I calculated the volume per atom and density for 6 crystals that contain cobalt with LDA, using VASP, and list the results below. The mean atomic mass needs no calculation. I derived it from the formula of each crystal.

```
crystal	structure	volume per atom (Å³)	mean atomic mass (u)	density (g/cm³)
MgCo2S4	spinel	15.76	38.63	4.070
Al4CoNi	P4/mmm	14.43	37.59	4.327
CoNiRu2Si8	P2/m	13.55	45.37	5.558
CoPd6Si	P4/mmm	13.50	90.69	11.152
CoCuAg	I4mm	12.44	76.78	10.251
MnCoAs	P4/nmm	12.04	62.93	8.679
```

Crystals with a higher density mostly have a smaller volume per atom. CoPd6Si goes against this. Its density is higher than that of MnCoAs (11.152 g/cm³ against 8.679 g/cm³), yet its volume per atom is larger (13.50 Å³ against 12.04 Å³). Despite its larger volume per atom, CoPd6Si is denser than MnCoAs, because its atoms are heavier on average (90.69 u against 62.93 u). With density equal to mean atomic mass over volume per atom, the mass difference decides the comparison. Of all entries, MgCo2S4 shows the largest volume per atom (15.76 Å³) and MnCoAs the smallest (12.04 Å³).